### Band gap, ionisation energy, electron affinity and mean nearest-neighbour distance for a set of films that contain antimony

Listed below are 8 films that contain antimony together with their band gap, ionisation energy, electron affinity and mean nearest-neighbour distance, as calculated in CP2K 2026.2 at the PBE+D3(BJ) level.

<table>
<tr><th>crystal</th><th>crystal structure</th><th>film</th><th>band gap (eV)</th><th>ionisation energy (eV)</th><th>electron affinity (eV)</th><th>mean nearest-neighbour distance (Å)</th></tr>
<tr><td>SrCd2Sb2(11-20)</td><td>–</td><td>9 Å, Sb at the surface</td><td>0.61</td><td>3.9</td><td>3.300</td><td>2.96</td></tr>
<tr><td>In5SbAs2P2(100)</td><td>Imm2</td><td>8.7 Å</td><td>0.97</td><td>4.9</td><td>3.894</td><td>2.61</td></tr>
<tr><td>AlGaInSb3(11-20)</td><td>P3m1</td><td>4.4 Å</td><td>1.10</td><td>4.8</td><td>3.732</td><td>2.68</td></tr>
<tr><td>SrCd2SbP(11-20)</td><td>–</td><td>9 Å, P at the surface</td><td>0.46</td><td>3.6</td><td>3.158</td><td>2.79</td></tr>
<tr><td>SrCd2SbAs(11-20)</td><td>–</td><td>9 Å, As at the surface</td><td>0.40</td><td>3.7</td><td>3.302</td><td>2.85</td></tr>
<tr><td>GaAlSb2(11-20)</td><td>R3m</td><td>4.4 Å</td><td>1.14</td><td>4.9</td><td>3.725</td><td>2.64</td></tr>
<tr><td>Al4SbAs3(10-10)</td><td>–</td><td>14 Å, Sb at the surface</td><td>0.69</td><td>4.4</td><td>3.735</td><td>2.47</td></tr>
<tr><td>BiSb3Te4Se2(010)</td><td>Cm</td><td>4.2 Å</td><td>1.23</td><td>4.7</td><td>3.509</td><td>2.74</td></tr>
</table>

Of the crystals listed, In5SbAs2P2(100) has the largest electron affinity (3.894 eV) and SrCd2SbP(11-20) the smallest (3.158 eV). There is a tendency, rather than a strict rule, for a larger electron affinity to accompany a smaller mean nearest-neighbour distance. Compare SrCd2Sb2(11-20) with SrCd2SbP(11-20). The electron affinity is 3.300 eV for SrCd2Sb2(11-20) and 3.158 eV for SrCd2SbP(11-20), so SrCd2Sb2(11-20) has the larger electron affinity, but its mean nearest-neighbour distance is larger: 2.96 Å against 2.79 Å. The mean electron affinity is 3.253 eV among the 3 crystals that contain cadmium and 3.719 eV among those that do not.